# A table of band gaps for crystals that contain strontium

This table gives calculated band gaps for 8 crystals that contain strontium. The calculations used LDA and were run in Quantum ESPRESSO 7.5. The structures come from an earlier relaxation with PBE. Mean atomic masses were taken from the formulas rather than calculated.

```
crystal      structure  mean atomic mass (u)  band gap (eV)
BaSrZrHfO6        Pmmm                  59.1            3.3
Sr2Hf3PbO9      P4/mmm                  70.8            3.0
Ba7SrZn4S12         Pm                  70.6            2.0
SrCu2O2       I4_1/amd                  49.3            1.8
BaSrIn2O5           Cm                  59.4            0.9
Sr2PbO3           Immm                  71.7            0.0
BaSrTiRuO6        P4mm                  47.0            0.0
Sr2ZnOsO6       P4/mmm                  52.7            0.0
```

The band gap and the mean atomic mass show no clear relation in this table.